GPAW was used with LDA to calculate bulk modulus and band gap. The calculations cover 9 crystals of space group Pm-3m that contain nitrogen. The table below gives the results. The mean atomic mass is not a calculated result. It follows directly from the chemical formula.

\begin{tabular}{lrrr}
\hline
crystal & bulk modulus (GPa) & band gap (eV) & mean atomic mass (u) \\
\hline
Ca3BiN & 65 & 0.27 & 68.64 \\
Ca3SbN & 69 & 0.29 & 51.20 \\
Ca3AsN & 72 & 0.57 & 41.83 \\
Ca3PN & 74 & 0.63 & 33.04 \\
InBi3N4 & 145 & 0.00 & 99.72 \\
TiIn3N4 & 202 & 0.00 & 56.04 \\
Sc3InN4 & 211 & 0.26 & 38.21 \\
Zr4PN3 & 228 & 0.00 & 54.74 \\
Ti3InN4 & 279 & 0.00 & 39.31 \\
\hline
\end{tabular}

Sorting by band gap gives a rough picture of the bulk modulus. Crystals with a larger band gap mostly have a lower bulk modulus. Ca3PN and Ca3BiN are an example of an exception. Although the band gap of Ca3PN is larger, at 0.63 eV against 0.27 eV, its bulk modulus is higher, at 74 GPa against 65 GPa. A further exception concerns Sc3InN4 and InBi3N4. Of the two, Sc3InN4 has the larger band gap: 0.26 eV compared with 0.00 eV. Yet the bulk modulus of Sc3InN4 is higher than that of InBi3N4: 211 GPa compared with 145 GPa. The highest bulk modulus in the table is that of Ti3InN4, 279 GPa. The lowest is that of Ca3BiN, 65 GPa.